# Crystals of three elements compared by formation energy and volume per atom

Calculated values only: formation energy and volume per atom of 14 crystals of three elements, obtained with GPAW 26.7.0 at the PBEsol level. Unlike the other columns, the mean atomic mass needs no calculation, only the formula.

```
crystal                mean atomic mass (u)  formation energy (eV/atom)  volume per atom (Å³)
Si3GeO8 (P321)                           24                       -2.46                16.324
Cs2BrCl (P4/mmm)                         95                       -1.95                36.130
Cs5RbBr6 (P-3m1)                        102                       -1.91                45.566
NiWO4 (P2/c)                             51                       -1.70                10.393
MgZnSe2 (P6_3mc)                         62                       -0.92                24.240
ZrHfSi2 (Pmmn)                           81                       -0.59                17.442
ScAgSn (half-Heusler)                    91                       -0.51                22.032
Mg2HgAs2 (P3m1)                          80                       -0.36                21.495
AlGa3Sb4 (P-43m)                         90                       -0.13                28.678
CdAu3Pb (P3m1)                          182                       -0.07                21.596
Li6ScPb (R-3m)                           37                       -0.03                19.373
GaCu2Ag (F-43m)                          76                       -0.01                13.634
CdSnPb (Fmmm)                           146                        0.05                26.326
GeSn2Pb5 (Pmm2)                         168                        0.23                36.712
```

Sorting by mean atomic mass puts the crystals roughly, but not strictly, in order of rising volume per atom. Not every pair fits. CdAu3Pb has 182 u for the mean atomic mass and Cs2BrCl has 95 u, but the volume per atom of CdAu3Pb (21.596 Å³) is smaller than that of Cs2BrCl (36.130 Å³). Likewise for ZrHfSi2 against MgZnSe2: the mean atomic mass of ZrHfSi2 is higher, 81 u against 62 u, yet its volume per atom is smaller, 17.442 Å³ against 24.240 Å³. At 45.566 Å³, the volume per atom of Cs5RbBr6 is the largest in the set, while NiWO4 sits at the bottom with 10.393 Å³.